The formation energy and Young's modulus of crystals that contain rhodium

The following table summarises the formation energy and Young's modulus obtained so far for 11 crystals that contain rhodium. Every value comes from a calculation with r2SCAN, run in the unnamed code. It should be kept in mind that these calculations say nothing about whether every crystal listed can be synthesised, and some are known only from theory.

<table>
<tr><th>crystal</th><th>structure</th><th>formation energy (eV/atom)</th><th>Young's modulus (GPa)</th></tr>
<tr><td>NaLi2Lu3Rh3Sb3</td><td>Imm2</td><td>−0.81</td><td>136.54</td></tr>
<tr><td>MnInNiRh</td><td>Pmmm</td><td>−0.35</td><td>160.42</td></tr>
<tr><td>Ti3Co4Rh</td><td>R-3m</td><td>−0.29</td><td>168.71</td></tr>
<tr><td>Nb6CoRh</td><td>Pm-3</td><td>−0.16</td><td>237.29</td></tr>
<tr><td>Nb5VCoRh</td><td>Pmm2</td><td>−0.14</td><td>239.41</td></tr>
<tr><td>NbV5CoRh</td><td>Pmm2</td><td>−0.20</td><td>275.87</td></tr>
<tr><td>Al2RhIr</td><td>P4/mmm</td><td>−1.11</td><td>291.72</td></tr>
<tr><td>Ni2Rh7</td><td>P-31m</td><td>0.04</td><td>341.44</td></tr>
<tr><td>PtRhIr2</td><td>P4mm</td><td>0.00</td><td>432.74</td></tr>
<tr><td>Rh3Ru</td><td>Cu3Au type</td><td>0.04</td><td>450.41</td></tr>
<tr><td>RhRu3</td><td>Cu3Au type</td><td>0.08</td><td>528.55</td></tr>
</table>

Among these crystals, RhRu3 has the highest formation energy, at 0.08 eV/atom, while Al2RhIr has the lowest, at −1.11 eV/atom. In most cases, the crystals whose Young's modulus is higher are also those whose formation energy is higher. The comparison between Al2RhIr and Ti3Co4Rh runs the other way. Although the Young's modulus of Al2RhIr is higher, at 291.72 GPa against 168.71 GPa, its formation energy is lower, at −1.11 eV/atom against −0.29 eV/atom.